### Films with (111) faces that contain cadmium: mean nearest-neighbour distance and work function

The table holds 12 films with (111) faces that contain cadmium with their mean nearest-neighbour distance and work function, all calculated with PBEsol using GPAW.

| crystal | crystal structure | film | mean nearest-neighbour distance (Å) | work function (eV) |
|---|---|---|---|---|
| Cd3Ni2Ag3(111) | – | 9 Å, Cd at the surface | 2.7091 | 4.469 |
| Li2InCd(111) | – | 8 Å, In at the surface | 2.8291 | 4.291 |
| Cd3Ge2(111) | – | 13 Å, Ge at the surface | 2.9650 | 4.260 |
| Mg2Zr9Cd(111) | – | 8 Å, Mg at the surface | 3.0306 | 4.129 |
| Zr3Cd(111) | Cu3Au type | 10.1 Å | 3.0235 | 4.110 |
| Cd(111) | fcc | 22.7 Å | 3.0657 | 4.071 |
| Zr9Tl2Cd(111) | – | 8 Å, Tl at the surface | 3.0385 | 4.060 |
| Zr9Al2Cd(111) | – | 8 Å, Al at the surface | 3.0272 | 4.041 |
| Li4Zn3Cd(111) | – | 14 Å, Cd at the surface | 2.6056 | 3.940 |
| LiCd(111) | Fd-3m | 15.3 Å | 2.8200 | 3.926 |
| LaInCd2(111) | – | 8 Å, Cd at the surface | 3.1473 | 3.204 |
| Li2ZnCd(111) | – | 8 Å, Zn at the surface | 2.7092 | 2.757 |

The work function of Cd3Ni2Ag3(111), 4.469 eV, is the largest work function here, while that of Li2ZnCd(111), 2.757 eV, is the smallest work function. There is no clear trend linking the mean nearest-neighbour distance to the work function across these rows.